**Computed bulk modulus, Fermi velocity, volume per atom and density of states near the Fermi level, crystals of two elements**

For 7 crystals of two elements, the bulk modulus, Fermi velocity, volume per atom and density of states near the Fermi level below were calculated with LDA in CP2K 2026.2.

\begin{tabular}{lrrrr}
\hline
crystal & bulk modulus (GPa) & mean Fermi velocity (×10⁵ m/s) & volume per atom (Å³) & DOS within 0.2 eV of the Fermi level (states/eV per atom) \\
\hline
GeSe2 (CdI2 type) & 37.16 & 3.4 & 21.61 & 0.29 \\
ScSe (rock salt) & 99.20 & 7.0 & 19.07 & 0.56 \\
NiSi (CsCl type) & 209.86 & 7.1 & 10.70 & 0.27 \\
InC (rock salt) & 153.34 & 8.2 & 13.27 & 0.49 \\
BiSe (NiAs type) & 63.74 & 8.5 & 26.57 & 0.50 \\
SbTe (rock salt) & 58.85 & 13.6 & 30.22 & 0.64 \\
SnP (rock salt) & 85.71 & 14.8 & 20.50 & 0.30 \\
\hline
\end{tabular}

The volume per atom ranges from 10.70 Å³ for NiSi to 30.22 Å³ for SbTe. As a tendency, the bulk modulus is lower where the volume per atom is larger. Compare BiSe and GeSe2: BiSe has the larger volume per atom (26.57 Å³, 21.61 Å³), but the higher bulk modulus (63.74 GPa, 37.16 GPa). As a rule, LDA volumes are slightly below measured ones, so LDA densities are slightly above.